### Crystals of space group P4/mmm, minimum optical phonon frequency and Fermi velocity

For 15 crystals of space group P4/mmm I ran PBEsol calculations in GPAW to get the minimum optical phonon frequency and Fermi velocity. The values are in the table. I took the mean atomic mass from the formula, not from the calculations.

| crystal | min. optical phonon at Γ (cm⁻¹) | mean atomic mass (u) | mean Fermi velocity (×10⁵ m/s) |
|---|---|---|---|
| AlGaRu2 | 149.31 | 74.7 | 4.585 |
| TiVB2 | 237.83 | 30.1 | 5.811 |
| HfTiGe2 | 76.00 | 92.9 | 3.508 |
| HfTaC2 | 163.28 | 95.9 | 7.978 |
| Ti2AlIr | 130.81 | 78.7 | 3.101 |
| WSi2 | 207.23 | 80.0 | 3.610 |
| CuRu | 162.53 | 82.3 | 3.729 |
| NbAlCo2 | 166.89 | 59.4 | 3.807 |
| Ti2MnCo | 151.01 | 52.4 | 2.526 |
| ZrTiCN | 250.39 | 41.3 | 6.691 |
| AlCo2Mo | 178.77 | 60.2 | 3.789 |
| AlSb | 122.52 | 74.4 | 12.936 |
| TaCo2Ag | 104.35 | 101.7 | 4.213 |
| TiNi | 214.17 | 53.3 | 3.533 |
| TaCo2Ir | 128.66 | 122.8 | 3.114 |

ZrTiCN has the highest minimum optical phonon frequency in the table (250.39 cm⁻¹), and HfTiGe2 has the lowest minimum optical phonon frequency (76.00 cm⁻¹). Crystals with a higher mean atomic mass mostly have a lower minimum optical phonon frequency, though not in every case. Compare HfTaC2 and AlSb. The mean atomic mass of HfTaC2 is higher (95.9 u against 74.4 u), and still its minimum optical phonon frequency is higher (163.28 cm⁻¹ against 122.52 cm⁻¹).